Calculated band gap and electron affinity for sheets that contain sulfur

The table lists the band gap and electron affinity of 8 sheets that contain sulfur, all calculated with HSE06@PBE in GPAW. The calculations use crystal structures that had already been relaxed with another method, r2SCAN+D3(BJ).

| crystal | form | band gap (eV) | electron affinity (eV) |
|---|---|---|---|
| HfPtS4 | 2 layers | 1.6 | 5.0 |
| Sb2S2O | 2 layers | 2.4 | 3.4 |
| HfS2 | 2 layers | 2.2 | 4.8 |
| Hg4TeSO8 | single layer | 3.7 | 4.3 |
| MoS2 | 4 layers | 1.5 | 3.9 |
| InS | single layer | 2.6 | 4.2 |
| Bi2S2O | 2 layers | 1.0 | 4.2 |
| SiS2 | single layer | 2.8 | 3.5 |

For these crystals, there is no evident connection between the band gap and the electron affinity. The largest band gap belongs to Hg4TeSO8 (3.7 eV) and the smallest to Bi2S2O (1.0 eV).